Table of outward shift of the neighbours, maximum shift of a host atom, density of states near the Fermi level and defect formation energy for point defects in crystals that contain iron

The following table holds calculated outward shift of the neighbours, maximum shift of a host atom, density of states near the Fermi level and defect formation energy for 9 point defects in crystals that contain iron. We run all calculations with r2SCAN in the unnamed code.

| crystal | crystal structure | defect | mean outward shift of neighbours (Å) | max. shift of a host atom (Å) | DOS within 0.4 eV of the Fermi level (states/eV per atom) | defect formation energy (eV) |
|---|---|---|---|---|---|---|
| FeCu2SnSe4 | I-42m | Sn vacancy, cell of 31 atoms | -0.1 | 0.118 | 0.4 | 2.117 |
| FeCo8Ni3 | P-31m | Fe-on-Ni antisite (site 1 of 2), cell of 36 atoms | 0.0 | 0.014 | 0.8 | -0.040 |
| Cr2FeS4 | spinel | Fe vacancy, cell of 27 atoms | 0.0 | 0.070 | 0.2 | 0.971 |
| FeNi6Pt | Fm-3m | Pt vacancy, cell of 31 atoms | 0.0 | 0.045 | 0.8 | 2.543 |
| Ba3FeBi2O9 | P-3m1 | O vacancy (next to 2 Bi), cell of 29 atoms | -0.2 | 0.371 | 0.1 | 1.855 |
| Zr6Al2Fe | P-62m | Fe-on-Al antisite, cell of 27 atoms | -0.1 | 0.297 | 1.1 | 1.979 |
| Al3Fe5 | Im-3m | Fe-on-Al antisite, cell of 32 atoms | 0.0 | 0.082 | 0.7 | 0.151 |
| ZrFe4P2 | P4_2/mnm | P vacancy, cell of 27 atoms | -0.1 | 0.203 | 0.6 | 3.324 |
| FeNi4Pd2Pt | P4mm | Ni vacancy (next to 4 Ni, 4 Pd and 4 Pt), cell of 31 atoms | 0.0 | 0.048 | 0.9 | 1.247 |

The maximum shift of a host atom ranges from 0.014 Å for the Fe-on-Ni antisite in FeCo8Ni3 to 0.371 Å for the O vacancy in Ba3FeBi2O9. Crystals with a larger maximum shift of a host atom mostly have a smaller outward shift of the neighbours. We treat the defects as neutral and compute their energies for atom exchange with the pure elements.